Crystals that contain silicon and their calculated mean nearest-neighbour distance, elastic constant C33 and elastic constant C13

For 11 crystals that contain silicon, the table gives the mean nearest-neighbour distance, elastic constant C33 and elastic constant C13 as obtained from MACE-MPA-0 calculations carried out with MACE.

```
crystal             mean nearest-neighbour distance (Å)  C33 (GPa)  C13 (GPa)
Sr3SiS (P3m1)                                    3.0464         29        1.4
BaPt4Si4 (I4/m)                                  2.5251        293       91.5
Co4SiGe3 (R3)                                    2.3515        324      108.8
Nb2SiAs (P6_3/mmc)                               2.5457        235      134.7
NbSiN2 (P3m1)                                    1.8516        351      139.3
V2CoNiSi2 (P-4m2)                                2.3438        267      145.0
NiRu4Si10 (I4/m)                                 2.3838        258      146.9
Pd3Pt3Si2Ge (P-6)                                2.4973        207      156.0
ZnSiN2 (P-6m2)                                   1.9544        342      169.2
Pt6SiGe2 (P-62m)                                 2.4963        208      174.8
HfTa6SiC4 (P-6m2)                                2.3057        381      191.8
```

There is a general tendency in the table for the mean nearest-neighbour distance to be smaller when the elastic constant C33 is higher. An exception is found in BaPt4Si4 and NiRu4Si10, where the crystal with the higher elastic constant C33, BaPt4Si4 (293 GPa against 258 GPa), has the larger mean nearest-neighbour distance, 2.5251 Å against 2.3838 Å. Of the crystals listed, Sr3SiS has the largest mean nearest-neighbour distance, 3.0464 Å, and NbSiN2 the smallest, 1.8516 Å.